Tabulated mean nearest-neighbour distance, degree of spin polarisation near the Fermi level and maximum atomic spin moment for crystals that contain iron

Collected below are the mean nearest-neighbour distance, degree of spin polarisation near the Fermi level and maximum atomic spin moment of 7 crystals that contain iron, obtained from PBEsol calculations carried out with Quantum ESPRESSO.

| crystal | mean nearest-neighbour distance (Å) | degree of spin polarisation (%) | max. spin moment of an atom (μB) |
|---|---|---|---|
| MnFePdPt (Cmmm) | 2.60 | 45.1 | 3.49 |
| Fe2NiPt (Pmmm) | 2.48 | 44.6 | 2.72 |
| Fe2CoNiB4 (Pm) | 1.95 | 61.1 | 0.71 |
| Ti4FeNiIr2 (R-3m) | 2.60 | 17.9 | 0.88 |
| MgFe2O3 (I4/mmm) | 2.09 | 95.5 | 3.41 |
| FeB (I4_1/amd) | 1.95 | 69.6 | 1.37 |
| CrAl2FeGe2 (P-4m2) | 2.50 | 28.2 | 1.72 |

The table shows a general tendency for the degree of spin polarisation near the Fermi level to decrease with increasing mean nearest-neighbour distance, even if individual crystals depart from it. Counter to this trend, the mean nearest-neighbour distance of MnFePdPt (2.60 Å) is larger than that of CrAl2FeGe2 (2.50 Å), and yet the degree of spin polarisation near the Fermi level of MnFePdPt (45.1 %) is higher than that of CrAl2FeGe2 (28.2 %).